## Calculated values of net spin moments per atom across crystals of space group P6/mmm

We compute the net spin moments per atom of 12 crystals of space group P6/mmm with LDA, using FLEUR, and collect the results in the table below. The geometries stem from an earlier relaxation at the PBE level. We obtain the mean atomic mass from the chemical formula, not from the calculations.

```
crystal   net moment per atom (μB)  mean atomic mass (u)
PrHg2                        0.833                 180.7
FeSn                         0.000                  87.3
CdFe                         0.000                  84.1
PrRh3C2                      0.348                  78.9
PrRu3C2                      0.282                  78.0
PrCu3C2                      0.373                  59.3
ScNi5                        0.001                  56.4
PrMn3C2                      0.000                  55.0
ScFe5                        1.370                  54.0
NdMn6Si6                     0.249                  49.4
CrMoB4                       0.223                  31.9
MnB2                         0.567                  25.5
```

No systematic connection between mean atomic mass and net spin moment per atom appears in these data. PrMn3C2 and ScFe5 have nearly the same mean atomic mass (55.0 u and 54.0 u) but clearly different net spin moment per atom (0.000 μB and 1.370 μB).